For 9 crystals of space group Pmmm, we calculated the mean nearest-neighbour distance and formation energy with MACE-MPA-0, using MACE 0.3.16, and the results are collected in the table below. The mean atomic mass listed here is fixed by the formula and is therefore not an outcome of the calculations.

```
crystal	mean atomic mass (u)	mean nearest-neighbour distance (Å)	formation energy (eV/atom)
Ti4TaNb2Al9	50.07	2.80	-0.36
FeNiPt2	126.17	2.66	-0.20
FeNiPdPt	104.01	2.66	-0.14
Al7Co	30.98	2.65	-0.10
ZrHfSiSnSe8	87.36	2.60	-0.62
TiAlCoIr	81.50	2.60	-0.72
Ba2LaAu3O7	85.88	2.24	-1.63
MgZn3Cd2O6	45.10	2.20	-1.49
Zr3GeO8	39.52	2.14	-2.87
```

The mean nearest-neighbour distance ranges from 2.14 Å for Zr3GeO8 up to 2.80 Å for Ti4TaNb2Al9. Crystals with a higher formation energy tend to have a larger mean nearest-neighbour distance as well. The trend does not hold for Al7Co and Ti4TaNb2Al9. Although the formation energy of Al7Co, -0.10 eV/atom, is higher than that of Ti4TaNb2Al9, -0.36 eV/atom, its mean nearest-neighbour distance is smaller, at 2.65 Å against 2.80 Å. These results do not indicate whether each crystal can be made in practice, and some of the structures exist only on paper.